# Crystals that contain oxygen: Poisson's ratio and formation energy

SevenNet calculations at the SevenNet-l3i5+D3(BJ) level gave the Poisson's ratio and formation energy of 8 crystals that contain oxygen shown in the table. The column of mean atomic mass is derived from the formula of each crystal rather than calculated.

<table>
<tr><th>crystal</th><th>structure</th><th>Poisson's ratio</th><th>formation energy (eV/atom)</th><th>mean atomic mass (u)</th></tr>
<tr><td>SiO2</td><td>P3_221</td><td>0.095</td><td>-2.823</td><td>20.03</td></tr>
<tr><td>SiO2</td><td>rutile</td><td>0.242</td><td>-2.730</td><td>20.03</td></tr>
<tr><td>YScAl2O6</td><td>P-3m1</td><td>0.299</td><td>-3.307</td><td>28.38</td></tr>
<tr><td>NaLiTaNbO6</td><td>R3</td><td>0.287</td><td>-2.588</td><td>39.98</td></tr>
<tr><td>Sr2ZrTiO6</td><td>Amm2</td><td>0.371</td><td>-3.240</td><td>41.03</td></tr>
<tr><td>AlGaIn2O6</td><td>Cm</td><td>0.359</td><td>-1.969</td><td>42.23</td></tr>
<tr><td>K4TaSbO6</td><td>P3</td><td>0.323</td><td>-1.966</td><td>46.26</td></tr>
<tr><td>ZrHfTiSnO8</td><td>P2</td><td>0.392</td><td>-2.886</td><td>47.02</td></tr>
</table>

The highest Poisson's ratio in the table is that of ZrHfTiSnO8, 0.392, and the lowest is that of SiO2 (P3_221), 0.095. The Poisson's ratio and the mean atomic mass tend to increase together: crystals with a higher Poisson's ratio mostly have a higher mean atomic mass. Sr2ZrTiO6 has a higher Poisson's ratio than K4TaSbO6 (0.371 against 0.323), but its mean atomic mass is lower (41.03 u against 46.26 u).